## Table of heat capacity at 300 K and elastic constant C44 for crystals that contain cadmium

This table holds calculated heat capacity at 300 K and elastic constant C44 for 12 crystals that contain cadmium. I ran the calculations in Quantum ESPRESSO at the PBEsol level.

\begin{tabular}{lrr}
\hline
crystal & isobaric heat capacity at 300 K (J/(K·mol of atoms)) & C44 (GPa) \\
\hline
Na2CdPb (F-43m) & 25.8 & 23.4 \\
SrCd (CsCl type) & 25.8 & 23.3 \\
YCd (CsCl type) & 25.5 & 46.9 \\
ZnCdTe2 (P3m1) & 24.3 & 14.6 \\
HgCdSe2 (R3m) & 24.2 & 12.6 \\
In2CdSe4 (I-4) & 24.1 & 22.9 \\
MgCdTe2 (P3m1) & 23.9 & 10.3 \\
Al2CdTe4 (I-4) & 23.6 & 25.4 \\
Cd2HgS3 (P3m1) & 23.3 & 14.5 \\
Zn3CdS4 (P-43m) & 22.8 & 39.8 \\
CdSnF6 (R-3) & 21.6 & 28.1 \\
CdO (wurtzite) & 21.4 & 17.6 \\
\hline
\end{tabular}

I see no clear relation between the elastic constant C44 and the heat capacity at 300 K in this table.